The entries in the table are the Young's modulus and bulk modulus of 9 crystals that contain palladium, computed with MACE-MPA-0 in MACE.

```json
[
  {"crystal": "YPdSn", "structure": "half-Heusler", "Young's modulus (GPa)": 49, "bulk modulus (GPa)": 66},
  {"crystal": "TiPdRuSi6", "structure": "P3m1", "Young's modulus (GPa)": 69, "bulk modulus (GPa)": 106},
  {"crystal": "AgPd2Sn", "structure": "P4/mmm", "Young's modulus (GPa)": 94, "bulk modulus (GPa)": 106},
  {"crystal": "ScTaGa2Pd2", "structure": "Pmc2_1", "Young's modulus (GPa)": 119, "bulk modulus (GPa)": 136},
  {"crystal": "Ni3PdGe4", "structure": "P2_1/m", "Young's modulus (GPa)": 127, "bulk modulus (GPa)": 120},
  {"crystal": "AuPd3Pt", "structure": "Pmmn", "Young's modulus (GPa)": 134, "bulk modulus (GPa)": 165},
  {"crystal": "NiPdSiGe", "structure": "P2_1", "Young's modulus (GPa)": 142, "bulk modulus (GPa)": 136},
  {"crystal": "Mn2Co3Pd3", "structure": "P-4m2", "Young's modulus (GPa)": 173, "bulk modulus (GPa)": 157},
  {"crystal": "V6PdSi", "structure": "Pm-3", "Young's modulus (GPa)": 189, "bulk modulus (GPa)": 171}
]
```

As a rule, though not always, a crystal with a higher bulk modulus also has a higher Young's modulus. An exception is found in ScTaGa2Pd2 and Ni3PdGe4, where the crystal with the higher bulk modulus, ScTaGa2Pd2 (136 GPa against 120 GPa), has the lower Young's modulus, 119 GPa against 127 GPa. The highest Young's modulus in the table belongs to V6PdSi (189 GPa), the lowest to YPdSn (49 GPa).